### Calculated minimum direct gap and lattice parameter a for crystals of space group P3m1 that contain sulfur

We calculated the minimum direct gap and lattice parameter a of 11 crystals of space group P3m1 that contain sulfur with LDA. The calculations were run in SIESTA 5.4.2, and the results are collected in the table below. The mean atomic mass needs no calculation of this kind, since it is fixed by the formula of each crystal.

| crystal | minimum direct gap (eV) | mean atomic mass (u) | a (Å) |
|---|---|---|---|
| Mg6SeS5 | 2.73 | 32.09 | 4.0274 |
| Zn2CdS3 | 1.61 | 56.56 | 3.8359 |
| Al2Ga5InS8 | 1.52 | 48.37 | 3.5697 |
| W4Se5S3 | 1.16 | 102.20 | 3.2151 |
| HgPbS2 | 1.16 | 117.98 | 4.1682 |
| Al4TeSeS2 | 1.13 | 47.33 | 3.7107 |
| ZrHfSe2S2 | 1.04 | 81.96 | 3.6395 |
| Ga3InSe2S2 | 0.87 | 68.26 | 3.7074 |
| Cd6SeS5 | 0.79 | 76.14 | 4.1112 |
| ZnCdSeS | 0.69 | 72.21 | 3.9883 |
| W4TeSe5S2 | 0.59 | 110.16 | 3.2629 |

Of the crystals listed, HgPbS2 has the largest lattice parameter a, at 4.1682 Å, and W4Se5S3 has the smallest lattice parameter a, at 3.2151 Å. For these crystals the minimum direct gap and the lattice parameter a appear unrelated, at least in any way that is clear from the table. Of the crystals listed, 3 contain cadmium. Their mean lattice parameter a is 3.9785 Å, while that of the others is 3.6626 Å.